**Films that contain gallium and their calculated ionisation energy, minimum direct gap and electron affinity**

Here are 17 films that contain gallium with their ionisation energy, minimum direct gap and electron affinity. Every value comes from a WC calculation in GPAW. The crystal structures were relaxed beforehand with PBEsol, a different method from the one used here.

| crystal | crystal structure | film | ionisation energy (eV) | minimum direct gap (eV) | electron affinity (eV) |
|---|---|---|---|---|---|
| GaInN2(010) | – | 12 Å, In at the surface | 5.2 | 0.6 | 4.61 |
| Ga3InSbAs3(010) | Cm | 10.4 Å | 4.8 | 0.7 | 4.22 |
| GaIn2P3(010) | Imm2 | 6.1 Å | 5.0 | 1.0 | 4.53 |
| GaBSb2(11-20) | R3m | 4.0 Å | 4.9 | 1.1 | 3.92 |
| Ga3As2P(100) | Pmn2_1 | 7.9 Å | 5.1 | 1.2 | 4.10 |
| GaInS2(100) | Pmn2_1 | 9.4 Å | 5.7 | 1.3 | 4.38 |
| Ga2InP3(010) | Imm2 | 11.8 Å | 5.3 | 1.4 | 4.46 |
| Al2Ga3AsP4(010) | Cm | 7.8 Å | 5.5 | 1.4 | 4.30 |
| Al2GaP3(010) | Imm2 | 17.4 Å | 5.5 | 1.6 | 4.49 |
| Al2GaIn2P5(010) | Cm | 7.9 Å | 5.4 | 1.6 | 4.09 |
| GaIn2As2P(010) | Cm | 4.2 Å | 5.2 | 1.7 | 3.50 |
| AlGaInP3(11-20) | P3m1 | 4.0 Å | 5.6 | 2.1 | 3.66 |
| Ga2O3(100) | C2/m | 6.0 Å | 7.3 | 2.2 | 5.09 |
| LiGaO2(11-20) | R-3m | 5.8 Å | 6.0 | 2.6 | 3.49 |
| AlGaPN(010) | Cm | 3.5 Å | 5.7 | 3.0 | 2.79 |
| GaPO4(100) | I-4 | 9.9 Å | 8.5 | 3.3 | 5.21 |
| GaCl2(001) | Pnna | 9.5 Å | 6.8 | 3.8 | 2.96 |

Sort by ionisation energy and the minimum direct gap mostly climbs along, though a few crystals step out of line. Take GaInS2(100) and GaIn2As2P(010): the ionisation energy is higher for GaInS2(100) (5.7 eV against 5.2 eV), but the minimum direct gap is smaller (1.3 eV against 1.7 eV).